## Calculated minimum direct gaps for crystals of space group C2/c that contain oxygen

Calculated with LAK in VASP, the minimum direct gaps of 8 crystals of space group C2/c that contain oxygen are collected in the table below. The crystal structures had been relaxed with PBEsol before these calculations. The mean atomic mass is not a calculated result but follows from the formula.

| crystal | mean atomic mass (u) | minimum direct gap (eV) |
|---|---|---|
| Ca2TeO5 | 35.97 | 3.6 |
| Sn2TeO5 | 55.63 | 1.9 |
| MgSiO3 | 20.08 | 5.8 |
| Ge2SnO6 | 40.00 | 3.2 |
| KSbO2 | 48.21 | 2.3 |
| LiNbO3 | 29.57 | 4.2 |
| Sr2TeO5 | 47.85 | 3.5 |
| Ba2TeO5 | 60.28 | 3.3 |

Of all entries, MgSiO3 has the largest minimum direct gap, at 5.8 eV, and Sn2TeO5 the smallest, at 1.9 eV. The table shows a tendency for a higher mean atomic mass to go along with a smaller minimum direct gap. Compared with KSbO2, Ba2TeO5 has the higher mean atomic mass (60.28 u against 48.21 u), yet its minimum direct gap, at 3.3 eV against 2.3 eV, is larger. The series Ca2TeO5 3.6 eV, Sr2TeO5 3.5 eV, Ba2TeO5 3.3 eV changes one element down a group, and each step lowers the minimum direct gap.